## Table of change in volume per atom and distance to the site's neighbours for point defects in crystals that contain antimony

In the table I have put together the change in volume per atom and distance to the site's neighbours of 10 point defects in crystals that contain antimony. I calculated every value myself in UPET at the PET-OMAD-S level.

```
crystal      crystal structure                                                               defect  change in volume (%)  mean distance to neighbours (Å)
GaSb               zinc blende                                                             12.5% Sn                   3.1                           2.8046
Al2In3SbAs4                 Cm                                           Pb-doped, cell of 30 atoms                   1.0                           2.7468
SbAsTe2S                   R3m                                           Se-doped, cell of 35 atoms                   0.4                           2.9334
Ta3Sb                    Pm-3n                                           Sn-doped, cell of 32 atoms                   0.1                           2.9330
AlIn2Sb2As                Imm2  Zn-doped, −4.5% biaxial strain in the (001) plane, cell of 30 atoms                   0.0                           2.5463
Al2SbAs                    R3m                                           Te-doped, cell of 28 atoms                  -0.1                           2.6943
GaInSbP                   P3m1                                                             11.1% Si                  -0.3                           2.4848
NiSb                 NiAs type                                           Ge-doped, cell of 32 atoms                  -1.2                           2.5126
AlSb               zinc blende                                           As-doped, cell of 32 atoms                  -1.6                           2.5074
In4SbAs2N                 Pmm2                                                                25% C                  -6.7                           2.1908
```

I found the largest change in volume per atom for GaSb with 12.5% Sn, at 3.1 %, while the smallest belongs to In4SbAs2N with 25% C, at -6.7 %. As far as I can see, the change in volume per atom tends to be larger where the distance to the site's neighbours is larger, with some exceptions. An example that breaks the pattern is Se-doped SbAsTe2S compared with GaSb with 12.5% Sn. Its distance to the site's neighbours (2.9334 Å) is larger than that of GaSb with 12.5% Sn (2.8046 Å), and still its change in volume per atom (0.4 %) is smaller than the 3.1 % of GaSb with 12.5% Sn.